For 16 crystals that contain hydrogen I have put together the minimum direct gap and mean nearest-neighbour distance below. None of these numbers are measured. They come from rev-vdW-DF2 calculations run in VASP. Unlike the other columns, the mean atomic mass is simply worked out from the formula and is not a computed result.

| crystal | structure | minimum direct gap (eV) | mean atomic mass (u) | mean nearest-neighbour distance (Å) |
|---|---|---|---|---|
| H2O | C222_1 | 5.35 | 6 | 1.077 |
| H2O | I4_1/amd | 5.62 | 6 | 0.995 |
| CaH2O2 | P-3m1 | 4.20 | 15 | 1.255 |
| GeH4 | C2/c | 1.60 | 15 | 1.308 |
| PHF2 | P2_12_12_1 | 3.33 | 17 | 1.528 |
| HCl | I4mm | 5.08 | 18 | 1.295 |
| ScHO2 | P2_1/m | 4.18 | 19 | 1.541 |
| H2SeO4 | P2_12_12_1 | 3.27 | 21 | 1.275 |
| SnH4N2F2 | C2/m | 3.08 | 21 | 1.321 |
| GeH2 | P4_32_12 | 1.51 | 25 | 1.671 |
| GeH2 | P2_12_12_1 | 1.51 | 25 | 1.671 |
| H2Se | P4_2nm | 3.32 | 27 | 1.502 |
| PdAs6H12O4 | C2/m | 1.22 | 27 | 1.461 |
| InH2N | P3m1 | 1.76 | 33 | 1.397 |
| NaBiHN | R3m | 1.94 | 62 | 2.410 |
| Sn2H2Se | C2/m | 0.99 | 64 | 2.135 |

H2O (I4_1/amd) has the largest minimum direct gap in the table, at 5.62 eV. The smallest minimum direct gap belongs to Sn2H2Se, at 0.99 eV. There is a tendency for a higher mean atomic mass to go with a smaller minimum direct gap. It is a tendency, not a strict rule. An example that does not fit is H2Se, whose mean atomic mass of 27 u is higher than the 15 u of GeH4, while its minimum direct gap, at 3.32 eV, is larger than the 1.60 eV of GeH4. If you separate out the 3 crystals that contain germanium, their mean minimum direct gap is 1.54 eV, compared with 3.33 eV for the rest.